Crystals that contain tungsten and their densities of states near the Fermi level

Calculations with PBEsol in SIESTA 5.4.2 provided the densities of states near the Fermi level for the 13 crystals that contain tungsten in the following table. With r2SCAN, the crystal structures had been relaxed prior to the calculations reported here. No calculation is needed for the mean atomic mass, which is determined by the formula.

| crystal | DOS within 0.2 eV of the Fermi level (states/eV per atom) | mean atomic mass (u) |
|---|---|---|
| TiWMoC2 (R3m) | 0.694 | 70 |
| W3Si4Ge2 (Cm) | 0.123 | 90 |
| W2Mo (Cmme) | 0.524 | 155 |
| HfWTe2Se2 (P2/m) | 0.598 | 129 |
| NbW4Mo2 (Cm) | 0.424 | 146 |
| WP (Pnma) | 0.400 | 107 |
| VWSi2Ge2 (Amm2) | 0.344 | 73 |
| Ta3W2 (I4/mmm) | 0.864 | 182 |
| CrWN2 (Pmm2) | 0.623 | 66 |
| ZrW2MoN2 (Amm2) | 0.627 | 97 |
| WMoN2 (P-6m2) | 0.438 | 77 |
| ZrW2N3 (P-3m1) | 0.444 | 83 |
| WB (I4_1/amd) | 0.297 | 97 |

In this set of crystals, the density of states near the Fermi level does not follow the mean atomic mass in any clear way. Of all entries, Ta3W2 has the highest density of states near the Fermi level (0.864 states/eV per atom) and W3Si4Ge2 the lowest (0.123 states/eV per atom).

Not all of these crystals need to be makeable, and calculations of this kind do not settle the question. Some exist only on paper.